Films that contain silicon: minimum direct gap, electron affinity and ionisation energy

The table lists the minimum direct gap, electron affinity and ionisation energy of 10 films that contain silicon, calculated with MS2 in VASP. We take the crystal structures from an earlier relaxation with PBE.

```
crystal,crystal structure,film,minimum direct gap (eV),electron affinity (eV),ionisation energy (eV)
Mg4SiGe(11-20),R-3m,9.0 Å,0.77,3.172,3.942
Si2GeN4(010),P2_1/m,7.5 Å,1.11,4.843,5.954
TiSiC2(11-20),P3m1,9.7 Å,1.15,3.135,4.271
Si4GeSn(100),Imm2,"6.0 Å, H-capped",1.53,3.344,4.873
HfSiO4(010),Cmmm,13.1 Å,1.81,5.575,7.383
Si3N4(0001),P6_3/m,7.3 Å,2.16,3.702,5.861
SiS2(110),I-42d,14.0 Å,2.88,4.161,7.011
SiGeO4(010),P2_12_12,7.0 Å,3.08,4.362,7.439
Si2N2O(010),Cmc2_1,11.1 Å,3.52,3.284,6.689
SiO2(0001),P3_221,11.0 Å,4.02,4.574,8.559
```

- In most pairs of crystals, the one with the larger electron affinity also has the higher ionisation energy.
- Si2GeN4(010) and SiS2(110) go against this tendency: Si2GeN4(010) has the larger electron affinity (4.843 eV against 4.161 eV), yet its ionisation energy is lower (5.954 eV against 7.011 eV).
- TiSiC2(11-20) shows the smallest electron affinity, 3.135 eV, and HfSiO4(010) the largest, 5.575 eV.